Table of mean nearest-neighbour distance and work function for films with (001) faces

Listed here are 10 films with (001) faces with their mean nearest-neighbour distance and work function, as calculated with PBE in GPAW.

```
crystal       crystal structure                     film  mean nearest-neighbour distance (Å)  work function (eV)
Nb4N5(001)                 I4/m                    4.3 Å                               2.0929                3.25
CoGe(001)                 P2_13                    4.6 Å                               2.3519                4.52
Ga2Co(001)               P4/mmm                   17.1 Å                               2.5060                4.14
MnCu5(001)                 P2/m                   12.7 Å                               2.5701                4.59
LiAgPd(001)                   –   9 Å, Li at the surface                               2.6510                3.06
GaAu(001)                     –  13 Å, Ga at the surface                               2.6512                4.27
Ta(001)                       –  10 Å, Ta at the surface                               2.7974                3.81
SrSi(001)                  Cmcm                    8.1 Å                               2.8289                2.94
GaInBi2(001)           P4_2/nmc                   19.7 Å                               3.0393                4.40
Cd(001)                     fcc                   11.3 Å                               3.1663                4.17
```

Of the crystals listed, Cd(001) has the largest mean nearest-neighbour distance, 3.1663 Å, and Nb4N5(001) the smallest, 2.0929 Å. Knowing the work function of a crystal in this table tells little about its mean nearest-neighbour distance.